Maximum gap near the Fermi level and defect formation energy of point defects in crystals that contain antimony

The calculations used PBE in GPAW and cover 10 point defects in crystals that contain antimony. For each, the table gives the maximum gap near the Fermi level and defect formation energy.

```
crystal,crystal structure,defect,max. gap near the Fermi level (eV),defect formation energy (eV)
B2SbAs,R3m,"As vacancy, cell of 27 atoms",0.3,5.4
Al6SbAs5,P3m1,"Al vacancy (site 4 of 6), cell of 35 atoms",0.5,3.3
AlSb,Cmc2_1,"Sb interstitial, +1.2% biaxial strain in the (11-20) plane, cell of 33 atoms",0.4,2.6
Bi3SbTe6,–,"Bi vacancy (site 1 of 3), sheet, cell of 19 atoms",0.7,1.9
Al4Sb3As,P-43m,"Sb-on-Al antisite, cell of 32 atoms",0.3,1.7
Sb4Te5Se,Cm,"Sb vacancy (site 2 of 4), cell of 29 atoms",0.5,1.5
Sb2As2Te3Se3,–,"As-on-Se antisite (next to 1 Sb), sheet, cell of 30 atoms",0.7,1.1
ScSb3Te4Se2,–,"Te-on-Se antisite (3-fold site), sheet, cell of 20 atoms",0.8,0.5
KSbP2S7,C2,"S vacancy (site 1 of 4), cell of 32 atoms",2.3,0.3
Al6Sb2AsP3,C2,"As-on-Sb antisite, cell of 36 atoms",0.9,-0.8
```

The defect formation energy is highest for the As vacancy in B2SbAs and lowest for the As-on-Sb antisite in Al6Sb2AsP3. In most cases, the crystals with the larger maximum gap near the Fermi level have the lower defect formation energy. The tendency does not hold for the Al vacancy in Al6SbAs5 and the Sb-on-Al antisite in Al4Sb3As. Although the Al vacancy in Al6SbAs5 has a larger maximum gap near the Fermi level, 0.5 eV compared with 0.3 eV, its defect formation energy of 3.3 eV is higher than the 1.7 eV of the Sb-on-Al antisite in Al4Sb3As.

The defects considered are neutral. Defect energies are given for atoms exchanged with the pure elements.